## Basal-plane product of resistivity and mean free path and Drude plasma energy in a set of crystals that contain nickel

Here are 20 crystals that contain nickel. For each one the table gives the basal-plane product of resistivity and mean free path and Drude plasma energy. These are calculated values, from PBEsol runs in VASP 6.6.1.

```
crystal     structure  basal-plane product of resistivity and mean free path (×10⁻¹⁶ Ω m²)  Drude plasma energy (eV)
LaNi2B2C       I4/mmm                                                                  9.8                      4.72
CaNi2P2        I4/mmm                                                                 13.6                      4.72
Ni2Pd2SiGe       P4mm                                                                 24.6                      3.49
Co2NiIr          P3m1                                                                  5.8                      5.45
Ni2Pt          I4/mmm                                                                  4.5                      6.81
Al3Ni2          P-3m1                                                                 11.5                      5.43
CoNiPt2          R-3m                                                                  4.8                      6.59
Al3CoNi2        P-3m1                                                                  8.1                      5.62
Al2NiCu          P3m1                                                                  9.9                      6.16
NiPtSi3          P3m1                                                                  8.9                      6.28
AlCoNiRh        I-4m2                                                                  8.3                      4.85
TlNi2Se2       I4/mmm                                                                  9.7                      4.07
FeCo2Ni        P4/mmm                                                                  6.8                      6.23
NiCu2AuSn2       I4mm                                                                  8.7                      6.31
AlCoNi           P3m1                                                                  8.9                      4.36
MnFeNiPd         P3m1                                                                  4.9                      5.34
Al2NiPt        P4/mmm                                                                  8.1                      6.98
TaCoNiSi2       I-4m2                                                                 24.6                      1.98
FeNi2Rh          R-3m                                                                  5.6                      6.08
Ti3Ni2          P-3m1                                                                 10.3                      3.32
```

Compare the Drude plasma energy with the basal-plane product of resistivity and mean free path. In most cases the crystal whose Drude plasma energy is higher has the smaller basal-plane product of resistivity and mean free path. Compare NiPtSi3 and MnFeNiPd. NiPtSi3 has the higher Drude plasma energy, 6.28 eV against 5.34 eV. But its basal-plane product of resistivity and mean free path, 8.9 ×10⁻¹⁶ Ω m², is larger than the 4.9 ×10⁻¹⁶ Ω m² of MnFeNiPd.